Using CP2K with LDA, we computed the outward shift of the neighbours, maximum shift of a host atom and defect formation energy of 11 point defects in crystals that contain selenium. The results are listed in the table.

| crystal | crystal structure | defect | mean outward shift of neighbours (Å) | max. shift of a host atom (Å) | defect formation energy (eV) |
|---|---|---|---|---|---|
| Sn2SeS3 | P3m1 | Se vacancy, cell of 23 atoms | 0.0 | 0.51 | 1.436 |
| ZrSnSe2S2 | Pm | S vacancy (next to 1 Sn and 2 Zr), cell of 23 atoms | 0.4 | 0.47 | 1.773 |
| TlBiTeSe | R3m | Te-on-Tl antisite, cell of 28 atoms | -0.1 | 0.43 | 1.552 |
| Cd5Te4Se | R3m | Cd vacancy (site 3 of 5), cell of 29 atoms | -0.1 | 0.42 | 2.674 |
| TiSe2 | CdI2 type | Se vacancy, cell of 26 atoms | 0.3 | 0.28 | 0.537 |
| GeSb2Te2Se2 | R3m | Ge-on-Sb antisite (next to 3 Sb and 3 Te), cell of 28 atoms | -0.1 | 0.14 | 0.093 |
| Ga3InSe4 | P3m1 | Ga-on-Se antisite (site 3 of 4), cell of 32 atoms | 0.1 | 0.12 | 2.770 |
| Cd2SeS | I-42d | Se-on-S antisite, cell of 40 atoms | 0.1 | 0.08 | 0.293 |
| Sn2Te2SeS | P3m1 | Te vacancy (site 2 of 2), cell of 23 atoms | 0.0 | 0.07 | 0.495 |
| TiMoSe4 | P-6m2 | Ti vacancy, cell of 23 atoms | 0.0 | 0.06 | 4.819 |
| Sb2Te2Se | – | Te-on-Se antisite, sheet, cell of 35 atoms | 0.0 | 0.06 | 0.117 |

The defect formation energy and the maximum shift of a host atom did not appear to be related in any clear way. The defects were neutral, and their energies were taken for atoms exchanged with the pure elements.